**A table of point defects in crystals that contain aluminium with their distance to the site's neighbours, change in volume per atom and maximum gap near the Fermi level**

This table holds calculated distance to the site's neighbours, change in volume per atom and maximum gap near the Fermi level for 10 point defects in crystals that contain aluminium. The method was PBE, run in VASP.

| crystal | crystal structure | defect | mean distance to neighbours (Å) | change in volume (%) | max. gap near the Fermi level (eV) |
|---|---|---|---|---|---|
| AlN | rock salt | 12.5% C | 2.050 | 2.07 | 3.51 |
| AlGa2N3 | Cm | 8.33% S | 2.296 | 6.54 | 1.93 |
| Sr3AlAs3 | Cmce | Hg-doped, cell of 28 atoms | 2.723 | 1.46 | 0.76 |
| LiAlO2 | P4_12_12 | Na-doped, cell of 32 atoms | 2.218 | 2.84 | 4.45 |
| Al2Ga3P5 | R3m | Ge-doped, cell of 30 atoms | 2.445 | 1.09 | 1.23 |
| AlGaSbAs | R3m | Ge-doped, +2% biaxial strain in the (0001) plane, cell of 28 atoms | 2.525 | 0.55 | 0.27 |
| ScAlO3 | R32 | Zn-doped, cell of 40 atoms | 2.131 | 1.46 | 4.21 |
| Sc3AlN4 | I4/mmm | Ti-doped, cell of 32 atoms | 2.167 | -1.46 | 0.26 |
| Al5GaN6 | Cm | 5.56% O | 1.981 | 1.31 | 3.25 |
| Al2SbAs | R3m | Te-doped, cell of 28 atoms | 2.738 | 0.27 | 0.52 |

The maximum gap near the Fermi level ranges from 0.26 eV for Ti-doped Sc3AlN4 to 4.45 eV for Na-doped LiAlO2. On the whole, a crystal with a larger maximum gap near the Fermi level also has a larger change in volume per atom. This is a tendency, not a law.

Zn-doped ScAlO3 is an exception. Its maximum gap near the Fermi level is larger than that of AlGa2N3 with 8.33% S (4.21 eV against 1.93 eV). Yet its change in volume per atom is smaller: 1.46 % against 6.54 %. For the 3 crystals that contain arsenic, the maximum gap near the Fermi level averages 0.52 eV. For all the others it averages 2.69 eV.